**Calculated minimum direct gap and ionisation energy for films that contain sulfur**

The table lists the minimum direct gap and ionisation energy of 9 films that contain sulfur, all calculated with PBEsol+D3(BJ) in SIESTA. The crystal structures were relaxed beforehand with PBE, a different method from the one used here.

| crystal | crystal structure | film | minimum direct gap (eV) | ionisation energy (eV) |
|---|---|---|---|---|
| MgZn3Se2S2(11-20) | P3m1 | 6.0 Å | 2.65 | 6.037 |
| Zn5TeSeS3(100) | Imm2 | 8.0 Å | 1.65 | 5.129 |
| BaAg2SnS4(001) | I222 | 8.3 Å | 1.38 | 5.323 |
| In2SeS2(100) | C2 | 14.8 Å | 0.50 | 5.934 |
| LaSO(110) | Cmce | 10.9 Å | 1.94 | 3.481 |
| Mg2SeS(11-20) | R3m | 10.3 Å | 2.82 | 6.071 |
| ZnS(11-20) | R3m | 3.8 Å | 3.51 | 6.150 |
| Zn3Se2S(11-20) | P3m1 | 8.0 Å | 2.24 | 5.977 |
| Zn3HgS4(010) | Cm | 5.9 Å | 2.41 | 5.940 |

The highest ionisation energy belongs to ZnS(11-20), at 6.150 eV, and the lowest ionisation energy to LaSO(110), at 3.481 eV. On the whole, the crystals with a higher ionisation energy are also the ones with a larger minimum direct gap.

Compare In2SeS2(100) and LaSO(110). The ionisation energy of In2SeS2(100) is higher (5.934 eV against 3.481 eV), but its minimum direct gap is smaller (0.50 eV against 1.94 eV). The ionisation energy barely separates MgZn3Se2S2(11-20) (6.037 eV) from In2SeS2(100) (5.934 eV). The minimum direct gap does: 2.65 eV against 0.50 eV.